## Computed band gaps for a set of crystals that contain oxygen

The table below lists the band gaps of 8 crystals that contain oxygen, calculated with r2SCAN+D3(BJ) in VASP 6.6.1. The calculations were performed on structures that had been relaxed with PBE beforehand. The mean atomic mass requires no calculation of the kind reported here, since it is fixed by the chemical formula.

\begin{tabular}{lrr}
\hline
crystal & mean atomic mass (u) & band gap (eV) \\
\hline
MgSiO3 (P2\_1/c) & 20.1 & 5.369 \\
GeSnO4 (P2) & 42.6 & 2.739 \\
SnO2 (P3\_121) & 50.2 & 2.307 \\
In2O3 (R-3c) & 55.5 & 1.532 \\
Li3CuO3 (P4\_2/mnm) & 18.9 & 1.423 \\
CdCuGe2O6 (R3) & 41.7 & 0.000 \\
BaPbO3 (cubic perovskite) & 78.5 & 0.000 \\
CuO (P4\_2/mmc) & 39.8 & 0.000 \\
\hline
\end{tabular}

The mean band gap is 0.474 eV for the 3 entries that contain copper and 2.389 eV for all other entries. No clear relation between band gap and mean atomic mass is apparent in this table.